# Formation energy and net spin moment per atom in a set of crystals that contain cobalt

The table below lists the formation energy and net spin moment per atom of 12 crystals that contain cobalt, calculated with PBE in VASP 6.6.1. Mean atomic masses are also listed. They follow from the formula of each crystal rather than from the calculations.

```
crystal                formation energy (eV/atom)  mean atomic mass (u)  net moment per atom (μB)
Co4C (Pm-3m)                                0.190                    50                      1.20
La2HfCo16 (R3m)                            −0.078                    74                      1.09
Fe2Co21B6 (Fm-3m)                          −0.172                    49                      1.01
CaMg2Co6Ni3 (R-3m)                         −0.024                    52                      0.83
Sc2Co21B6 (Fm-3m)                          −0.262                    48                      0.73
Ba2Ca3Co2Sb6 (Pbam)                        −0.579                    96                      0.20
CoPb3Bi (P4_2/mnm)                          0.132                   178                      0.18
ZrVCo (Amm2)                               −0.244                    67                      0.00
CoReB (Pnma)                               −0.272                    85                      0.00
ZrTa2Co3B5 (P6_3/mmc)                      −0.344                    62                      0.00
Zr6Co16Ge7 (Fm-3m)                         −0.476                    69                      0.00
NbCoP (Pnma)                               −0.896                    61                      0.00
```

Averaged over the 3 crystals that contain zirconium, the net spin moment per atom is 0.00 μB. The average for the other crystals is 0.58 μB. Ordering the crystals by formation energy shows that the net spin moment per atom mostly follows. Those with a higher formation energy usually have a larger net spin moment per atom. A counterexample is provided by ZrVCo and Ba2Ca3Co2Sb6. The former has the higher formation energy, −0.244 eV/atom as opposed to −0.579 eV/atom, but the smaller net spin moment per atom, 0.00 μB as opposed to 0.20 μB.